**Table of formation energy and effective electron mass for crystals that contain sulfur**

This log entry collects the formation energy and effective electron mass of 13 crystals that contain sulfur, calculated at the PBEsol level in GPAW 26.7.0. The mean atomic mass is not a calculated result but follows directly from the formula.

| crystal | formation energy (eV/atom) | mean atomic mass (u) | electron mass (mₑ) |
|---|---|---|---|
| Si3SO8 (C2) | -2.188 | 20 | 1.49 |
| Na2SrSiS4 (P-42_1m) | -1.224 | 36 | 0.34 |
| Na5AlSe2S2 (P2_1) | -1.112 | 36 | 0.25 |
| NaGaS2 (I4/mcm) | -0.949 | 39 | 0.43 |
| Mg6TeSe4S (P3m1) | -1.162 | 52 | 0.20 |
| ScInCu2S4 (P222_1) | -0.849 | 52 | 0.27 |
| Mg3Te2S (I-4m2) | -0.985 | 60 | 0.22 |
| Zn4TeS3 (Cm) | -0.665 | 61 | 0.15 |
| CdCu2SiSe2S2 (Fmm2) | -0.451 | 61 | 0.12 |
| BaZrS3 (Pnma) | -1.905 | 65 | 0.27 |
| ScAgSeS (Cc) | -1.020 | 66 | 0.89 |
| PdPt3Se4S4 (P-1) | -0.291 | 95 | 0.50 |
| Ba2Ca2BiAsS (I4mm) | -1.330 | 96 | 0.16 |

Of all entries, Si3SO8 comes out with the largest effective electron mass (1.49 mₑ) and CdCu2SiSe2S2 with the smallest effective electron mass (0.12 mₑ). Plotted against each other, mean atomic mass and effective electron mass scatter without a clear trend in this set. A pair worth recording: BaZrS3 and ScAgSeS, nearly matched in mean atomic mass (65 u, 66 u) but clearly apart in effective electron mass (0.27 mₑ, 0.89 mₑ). These calculations do not show whether all of these crystals can be made. Some exist only on paper.